## Data brief: band gaps of crystals that contain chlorine

Below are band gaps of 7 crystals that contain chlorine. None of the values is measured. They were computed in VASP with HSE06. These calculations start from structures relaxed with PBE+D3(BJ). The formula determines the mean atomic mass. No calculation was involved.

```
crystal           mean atomic mass (u)  band gap (eV)
Cd2BiCl (R3m)                    117.3           0.00
InCuCl2F2 (P4mm)                  47.9           0.00
Be2BiCl (P3m1)                    65.6           0.00
Ti2BrN2Cl (Pmm2)                  39.9           1.54
ZrCl4 (C2/c)                      46.6           4.76
ZrCl4 (P2/c)                      46.6           4.85
MgCl2 (R-3m)                      31.7           6.99
```

The band gap and the mean atomic mass tend to move in opposite directions. Crystals with a larger band gap mostly have a lower mean atomic mass. ZrCl4 (P2/c) and Ti2BrN2Cl form an exception. ZrCl4 (P2/c) has a larger band gap (4.85 eV against 1.54 eV). Its mean atomic mass is higher all the same (46.6 u against 39.9 u).